Each row of the table is one of 10 films that contain magnesium, and the columns give the surface energy, mean nearest-neighbour distance and minimum direct gap. These values were obtained by calculation with LDA in SIESTA.

```
crystal,crystal structure,film,surface energy (J/m²),mean nearest-neighbour distance (Å),minimum direct gap (eV)
MgGeAs2(110),I-42d,10.6 Å,0.76,2.45,0.87
CaMgS2(10-10),R-3m,6.7 Å,1.25,2.49,1.75
MgCdTeS(11-20),R3m,8.6 Å,0.43,2.51,1.92
MgO(110),rock salt,13.5 Å,2.72,2.05,2.21
MgPbTeSe(11-20),R3m,4.3 Å,0.39,2.68,2.26
MgGeO3(001),Pnma,5.0 Å,1.58,1.87,2.27
MgZnSeS(11-20),P3m1,16.1 Å,0.51,2.38,2.36
MgCdTe2(11-20),P3m1,4.6 Å,0.36,2.73,2.78
MgZnO2(110),P4/mmm,10.6 Å,1.23,2.09,3.00
MgF2(101),rutile,12.8 Å,1.08,1.95,6.19
```

There is a tendency here, though not a strict law. A higher surface energy generally goes with a smaller mean nearest-neighbour distance. The trend breaks for CaMgS2(10-10) and MgZnSeS(11-20): CaMgS2(10-10) has a higher surface energy (1.25 J/m², against 0.51 J/m² for MgZnSeS(11-20)), but the mean nearest-neighbour distance of CaMgS2(10-10) is larger, at 2.49 Å against 2.38 Å. For mean nearest-neighbour distance, the table runs from 1.87 Å for MgGeO3(001) up to 2.73 Å for MgCdTe2(11-20).